Using PBEsol in VASP 6.6.1, the maximum zone-centre phonon frequency without LO shift, minimum optical phonon frequency and Fermi velocity were calculated for 17 crystals of two elements, and these values make up the table below.

| crystal | max. phonon at Γ, no LO shift (cm⁻¹) | min. optical phonon at Γ (cm⁻¹) | mean Fermi velocity (×10⁵ m/s) |
|---|---|---|---|
| GaFe3 (Fm-3m) | 285.8 | 212.3 | 2.6 |
| TaGe2 (I4/mmm) | 227.3 | 166.8 | 7.9 |
| Ni3Sn (Fm-3m) | 240.8 | 165.8 | 4.8 |
| PtIr (P4/mmm) | 194.3 | 141.5 | 4.6 |
| NiRu3 (Pmm2) | 265.4 | 140.4 | 3.6 |
| HfCo3 (Cu3Au type) | 247.2 | 129.4 | 2.4 |
| Co2Rh (CdI2 type) | 291.4 | 111.8 | 3.1 |
| CuPt2 (I4/mmm) | 232.4 | 99.4 | 3.5 |
| LaSi2 (P6/mmm) | 400.2 | 91.7 | 5.9 |
| IrPb (R-3m) | 149.9 | 90.7 | 5.0 |
| Na3Cd (Fm-3m) | 145.2 | 74.5 | 8.3 |
| AlSb (R-3m) | 188.7 | 60.5 | 13.4 |
| LaAu (Cmcm) | 122.2 | 59.6 | 4.4 |
| KS (P6_3/mmc) | 454.8 | 57.2 | 0.7 |
| Ag2Sb (R-3m) | 152.9 | 50.0 | 11.1 |
| InSn3 (Cu3Au type) | 101.7 | 21.0 | 9.3 |
| Pb3Sb (Pm) | 77.2 | 14.2 | 8.6 |

In most cases, the crystals with a higher Fermi velocity are the ones whose maximum zone-centre phonon frequency without LO shift is lower, so the two properties tend to change in opposite directions. LaSi2 does not follow this trend, however: its Fermi velocity is higher than that of CuPt2 (5.9 ×10⁵ m/s against 3.5 ×10⁵ m/s), yet its maximum zone-centre phonon frequency without LO shift, 400.2 cm⁻¹, is higher than the 232.4 cm⁻¹ of CuPt2. Of all the crystals in the table, AlSb has the highest Fermi velocity at 13.4 ×10⁵ m/s, while KS has the lowest Fermi velocity at 0.7 ×10⁵ m/s.